## Calculated phonon-limited resistivity at 300 K, Drude plasma energy and volume per atom of crystals that contain copper

For 9 crystals that contain copper, phonon-limited resistivity at 300 K, Drude plasma energy and volume per atom were calculated with the unnamed plane-wave code at the PBEsol level, and the results are collected below.

| crystal | resistivity from phonons at 300 K (μΩ cm) | Drude plasma energy (eV) | volume per atom (Å³) |
|---|---|---|---|
| AlCuIrRu (P3m1) | 23 | 4.8 | 13.4 |
| Ta3Cu2 (I4/mmm) | 21 | 4.8 | 15.3 |
| AlCuRh2 (P4/mmm) | 15 | 4.8 | 12.8 |
| CuMo3 (Cu3Au type) | 11 | 6.9 | 14.3 |
| AlCu (P3m1) | 8 | 6.9 | 13.5 |
| CuPt3 (Cu3Au type) | 8 | 6.6 | 14.2 |
| CaCuO2 (P4/mmm) | 6 | 4.4 | 11.5 |
| Al4Cu (I4/m) | 5 | 9.8 | 15.0 |
| CuAu3 (Cmmm) | 3 | 8.3 | 15.8 |

For volume per atom, the range runs from 11.5 Å³ for CaCuO2 up to 15.8 Å³ for CuAu3. Where the volume per atom is larger, the Drude plasma energy is usually higher too. The trend does not hold for Ta3Cu2 and AlCu. Although Ta3Cu2 has the larger volume per atom (15.3 Å³ against 13.5 Å³), its Drude plasma energy is lower: 4.8 eV against 6.9 eV.